### Data on crystals of space group Cmmm: maximum atomic spin moments

Calculations with LDA in FLEUR MaX-R8.1 gave the maximum atomic spin moments listed here for 16 crystals of space group Cmmm. Before these calculations, all structures had been relaxed with PBEsol. Mean atomic masses come from the formulas, not from the calculations.

```
crystal    max. spin moment of an atom (μB)  mean atomic mass (u)
MnFe2Ni9                                3.0                  57.9
MnFeNi6                                 3.0                  57.9
Mn2FeNi9                                2.9                  57.8
Fe2Ni2O                                 2.7                  49.0
Fe2Ni9Pt                                2.7                  69.6
Fe9Pd2Pt                                2.5                  75.9
Fe7Co                                   2.3                  56.2
VMnO4                                   2.3                  28.3
CoNiPt2                                 1.7                 126.9
CoRu7                                   1.5                  95.8
LaCo3Ni2                                1.3                  72.2
Ti2Cr2CN3                               1.0                  31.7
HfTi2TaO8                               0.0                  48.6
NbRuO4                                  0.0                  43.0
TaMn                                    0.0                 117.9
Al5CoNi4                                0.0                  42.9
```

The 7 crystals that contain iron have a mean maximum atomic spin moment of 2.7 μB, the others one of 0.9 μB. Here the mean atomic mass shows no consistent relation to the maximum atomic spin moment.